**Computed minimum optical phonon frequency and lattice parameter a across crystals of space group P6_422**

For this table we calculated the minimum optical phonon frequency and lattice parameter a of 12 crystals of space group P6_422, using PBEsol as implemented in VASP 6.6.1.

\begin{tabular}{lrr}
\hline
crystal & min. optical phonon at Γ (cm⁻¹) & a (Å) \\
\hline
TiO2 & 12 & 5.7129 \\
MoPb2 & 49 & 5.4421 \\
SiO2 & -67 & 5.0862 \\
TaRu2 & -77 & 4.7918 \\
NbSi2 & 142 & 4.7701 \\
WSi2 & 155 & 4.5783 \\
MoSi2 & 193 & 4.5770 \\
HgTe & -30 & 4.5717 \\
VSi2 & 156 & 4.5263 \\
CdTe & 17 & 4.5219 \\
CrSi2 & 205 & 4.3666 \\
CrC2 & -474 & 3.7905 \\
\hline
\end{tabular}

The minimum optical phonon frequency spans from -474 cm⁻¹ for CrC2 up to 205 cm⁻¹ for CrSi2. Knowing the minimum optical phonon frequency of a crystal here tells you little about its lattice parameter a. The 6 crystals that contain silicon have a mean minimum optical phonon frequency of 131 cm⁻¹. The others average -84 cm⁻¹.

Negative values in this phonon table are how the workflow reports imaginary frequencies. If one appears, the structure is not stable in the form given here.